## Selected crystals of space group I4/mmm that contain sulfur and their calculated band gaps

The following table presents the band gaps of 6 crystals of space group I4/mmm that contain sulfur, as calculated with LDA using Quantum ESPRESSO. The calculations rest on crystal structures obtained beforehand by relaxation with r2SCAN. The column for mean atomic mass is derived from the composition of each crystal rather than from the calculations.

```
crystal    mean atomic mass (u)  band gap (eV)
BaAu2S2                  119.08           0.00
CdPb2SeS2                111.65           0.00
MgPb2SeS2                 96.97           0.84
Hf3Nb2S10                 69.46           0.00
BaCu2S2                   65.71           0.41
CaS2                      34.73           1.01
```

The table shows a tendency for the mean atomic mass to decrease as the band gap increases, such that crystals with a larger band gap mostly have a lower mean atomic mass. One deviation concerns MgPb2SeS2 and Hf3Nb2S10. The band gap is larger for MgPb2SeS2, at 0.84 eV against 0.00 eV, but the mean atomic mass of MgPb2SeS2, 96.97 u, is higher than that of Hf3Nb2S10, 69.46 u.